Crystals that contain indium compared by Poisson's ratio, longitudinal speed of sound, density and transverse speed of sound

Below are 15 crystals that contain indium with their Poisson's ratio, longitudinal speed of sound, density and transverse speed of sound, all calculated with PBE using VASP.

```
crystal	structure	Poisson's ratio	longitudinal speed of sound (km/s)	density (g/cm³)	transverse speed of sound (km/s)
GaIn3N4	Pm-3m	0.253	6.1	7.89	3.512
Al3GaIn2P6	Cm	0.262	6.1	3.48	3.454
AlGaInP3	P3m1	0.257	5.8	3.72	3.340
Al2In2AsP3	Cmm2	0.270	5.5	3.89	3.066
InCuO2	R-3m	0.364	5.2	6.12	2.423
Al3InSb2AsP	Pmm2	0.262	4.9	4.14	2.756
GaInS3	R3c	0.373	4.7	4.49	2.117
AlIn3As3P	Pm	0.272	4.5	4.80	2.493
AlInSbAs	Pm	0.273	4.2	4.73	2.338
LiIn2Rh	Heusler	0.318	4.1	8.11	2.142
Al3GaIn2Sb6	P3m1	0.265	4.0	4.77	2.243
InAs	Pa-3	0.275	3.7	5.83	2.071
In4Sb3P	P-43m	0.283	3.6	5.26	1.985
InSb	zinc blende	0.274	3.4	5.38	1.902
GaIn3Bi4	P-43m	0.303	2.7	6.74	1.459
```

As a tendency, the Poisson's ratio is lower where the transverse speed of sound is higher. InCuO2 and InSb go against it. Although the transverse speed of sound of InCuO2 (2.423 km/s) is higher than that of InSb (1.902 km/s), its Poisson's ratio (0.364) is higher than the 0.274 of InSb.